Crystals of four elements: Debye temperature, bulk modulus and Poisson's ratio

The following table brings together 13 crystals of four elements, with Debye temperature, bulk modulus and Poisson's ratio for each, as calculated with PBEsol in the unnamed program.

| crystal | structure | elastic Debye temperature (K) | bulk modulus (GPa) | Poisson's ratio |
|---|---|---|---|---|
| AlWCN | P3m1 | 420 | 221.2 | 0.36 |
| Rb2Au2IBr5 | P1 | 99 | 14.8 | 0.35 |
| RbCeSeO | Pmm2 | 167 | 28.6 | 0.34 |
| GaIn5SbP5 | P3m1 | 274 | 62.1 | 0.30 |
| NaLuRhSb | F-43m | 279 | 96.6 | 0.29 |
| AlGa3In2N6 | P31m | 535 | 169.1 | 0.28 |
| ThRbCuS3 | Cmcm | 208 | 34.5 | 0.28 |
| Ti4Co4Sb3As | P-43m | 443 | 161.3 | 0.28 |
| Al5Ga3As4P4 | Cm | 397 | 71.2 | 0.26 |
| GeSn3Se2S6 | P1 | 158 | 14.1 | 0.26 |
| HfZn3AlGa2 | C2/m | 341 | 88.8 | 0.25 |
| Ba2TaAlO6 | Fm-3m | 526 | 175.8 | 0.25 |
| Ca3Zr2HfN6 | C2/m | 660 | 176.7 | 0.20 |

Broadly speaking, a higher bulk modulus goes hand in hand with a higher Debye temperature in this table. The comparison between AlWCN and AlGa3In2N6 breaks the pattern. The bulk modulus is 221.2 GPa for AlWCN and 169.1 GPa for AlGa3In2N6, but the Debye temperature of AlWCN, 420 K, is lower than the 535 K found for AlGa3In2N6. The same kind of departure appears for NaLuRhSb and Al5Ga3As4P4. Here NaLuRhSb is the crystal with the higher bulk modulus, at 96.6 GPa rather than 71.2 GPa, but its Debye temperature, 279 K, is lower than the 397 K of Al5Ga3As4P4. The Debye temperature spans a range from 99 K for Rb2Au2IBr5 up to 660 K for Ca3Zr2HfN6.